# Data brief: elastic constant C12 and formation energy of crystals of space group P4/mmm

Using MACE, MACE-MPA-0 calculations were carried out for 20 crystals of space group P4/mmm. The table holds their calculated elastic constant C12 and formation energy. The mean atomic mass in the table was not a calculated result but followed from the formula.

| crystal | mean atomic mass (u) | C12 (GPa) | formation energy (eV/atom) |
|---|---|---|---|
| Ba2SrZr3O9 | 52.00 | 81.63 | -3.3711 |
| Y2ScAlO6 | 34.57 | 125.13 | -3.2348 |
| Ba2LaTi3O8 | 48.94 | 125.80 | -3.1625 |
| CaTi2SnO6 | 35.05 | 113.68 | -2.7929 |
| Zr2AuBiO6 | 68.44 | 79.63 | -2.1775 |
| Hf3NbN4 | 85.55 | 247.61 | -1.6191 |
| TiNbN2 | 42.20 | 291.86 | -1.3499 |
| ZrTiCN | 41.28 | 189.21 | -1.3069 |
| CaCuSe2 | 65.39 | 55.50 | -0.9191 |
| LaIn2Sn | 121.81 | 39.31 | -0.5519 |
| ZrTaSi2 | 82.09 | 148.50 | -0.4079 |
| Ta3GaRu2 | 135.79 | 139.62 | -0.2531 |
| ZnNiPd2 | 84.23 | 62.70 | -0.2526 |
| InAlN2 | 42.45 | 86.54 | -0.2488 |
| TaAl | 103.97 | 126.08 | -0.2164 |
| MnFe2Pd9 | 93.70 | 130.56 | -0.1517 |
| ScBN2 | 20.95 | 100.62 | -0.0015 |
| Co7Cu | 59.51 | 76.55 | 0.0477 |
| Fe2CoRu | 67.92 | 162.80 | 0.0780 |
| FeRe2SnC | 111.80 | 221.36 | 0.2896 |

TiNbN2 had the highest elastic constant C12, at 291.86 GPa, and LaIn2Sn the lowest, at 39.31 GPa. No clear relation between the formation energy and the elastic constant C12 appeared in this table. The mean elastic constant C12 was 183.17 GPa for the 5 crystals that contain nitrogen and 112.59 GPa for all other entries.